**Gallium vacancies: calculated defect formation energy and maximum gap near the Fermi level**

The defect formation energy and maximum gap near the Fermi level in this table belong to 9 gallium vacancies and result from calculations with PBE in VASP.

| crystal | crystal structure | defect | defect formation energy (eV) | max. gap near the Fermi level (eV) |
|---|---|---|---|---|
| MgAlGaO4 | Imma | Ga vacancy, cell of 27 atoms | 8.690 | 3.36 |
| AlGa3O6 | Cm | Ga vacancy (site 2 of 3), cell of 39 atoms | 8.871 | 2.05 |
| AlGaCu2O4 | P2/m | Ga vacancy, cell of 31 atoms | 5.639 | 1.86 |
| Ga3InO6 | R3 | Ga vacancy (site 1 of 3), cell of 39 atoms | 8.373 | 1.57 |
| Al2Ga3P5 | R3m | Ga vacancy (site 1 of 3), cell of 29 atoms | 4.318 | 1.13 |
| GaInTe2 | – | Ga vacancy (site 2 of 2), sheet, cell of 35 atoms | 1.936 | 0.73 |
| GaIn3P4 | P-4m2 | Ga vacancy, +1.6% biaxial strain in the (001) plane, cell of 31 atoms | 4.046 | 0.53 |
| AlGa4As5 | Cm | Ga vacancy (site 4 of 4), cell of 29 atoms | 3.406 | 0.45 |
| Ga6AsP5 | Cm | Ga vacancy (site 6 of 6), cell of 35 atoms | 2.762 | 0.20 |

- Of all entries, the Ga vacancy in MgAlGaO4 shows the largest maximum gap near the Fermi level (3.36 eV) and the Ga vacancy in Ga6AsP5 the smallest (0.20 eV).
- You can see a tendency for the maximum gap near the Fermi level to be larger where the defect formation energy is higher.
- The tendency breaks for the Ga vacancy in AlGa4As5 and the Ga vacancy in GaInTe2. With 3.406 eV against 1.936 eV, the defect formation energy of the Ga vacancy in AlGa4As5 is higher, yet its maximum gap near the Fermi level (0.45 eV) is smaller than that of the Ga vacancy in GaInTe2 (0.73 eV).
- If you average the maximum gap near the Fermi level over the 4 crystals that contain oxygen, you get 2.21 eV. For the remaining crystals you get 0.61 eV.

The defects here are neutral, and the pure elements serve as the reference for the exchanged atoms.